Minimum direct gaps of crystals that contain aluminium

For 9 crystals that contain aluminium, the minimum direct gaps were calculated with WC using GPAW 26.7.0, and the results are collected below. The structures used here come from an earlier relaxation with PBE. Unlike the other columns, the mean atomic mass is not computed but simply read off from the formula.

```
crystal	structure	mean atomic mass (u)	minimum direct gap (eV)
AlGa2Sb3	Imm2	88.62	0.17
AlIn5P6	Pm	65.58	0.64
LaAl2BiO6	P4/mmm	49.78	3.08
Al6As5P	P31m	47.29	1.72
LaLuAl2O6	R32	46.38	4.92
AlInO3	R32	37.96	2.53
ScAlGa2O6	R3	30.74	3.75
Al6GaBN8	P-42m	22.16	3.18
LiAlO2	P4_12_12	16.48	4.47
```

A larger minimum direct gap tends to come with a lower mean atomic mass in this table. It does not hold for LaLuAl2O6 and Al6GaBN8. Here the crystal with the larger minimum direct gap, LaLuAl2O6 (4.92 eV against 3.18 eV), is also the one whose mean atomic mass is higher (46.38 u against 22.16 u).